### Table of formation energy and density of states near the Fermi level for crystals of space group Pmm2

This table covers formation energy and density of states near the Fermi level for 12 crystals of space group Pmm2. The numbers come from calculations. They were run in VASP with PBEsol.

```
crystal     formation energy (eV/atom)  DOS within 0.2 eV of the Fermi level (states/eV per atom)
V2W2CN3                         -0.667                                                      0.293
Ti2SiC                          -0.368                                                      0.587
Cr2RuMoN4                       -0.330                                                      0.602
CuAuPdSn                        -0.236                                                      0.385
VMnNi6                          -0.159                                                      0.855
AlCd3Au3As                      -0.096                                                      0.289
Na2Mg2CS                        -0.056                                                      0.072
Cu7Pd                           -0.020                                                      0.327
ZnAg7                           -0.014                                                      0.264
MgZr2Hf                          0.091                                                      1.128
SrHf7                            0.251                                                      0.850
GeSn2C5                          0.702                                                      0.232
```

Among these crystals, MgZr2Hf has the highest density of states near the Fermi level. Na2Mg2CS has the lowest one. The formation energy and the density of states near the Fermi level show no clear relation in this table. Consider the crystals that contain carbon. There are 4 of them. On average their density of states near the Fermi level is 0.296 states/eV per atom, against 0.588 states/eV per atom for the others. Some crystals in this list exist only on paper. Whether the others can all be made is not shown by these calculations.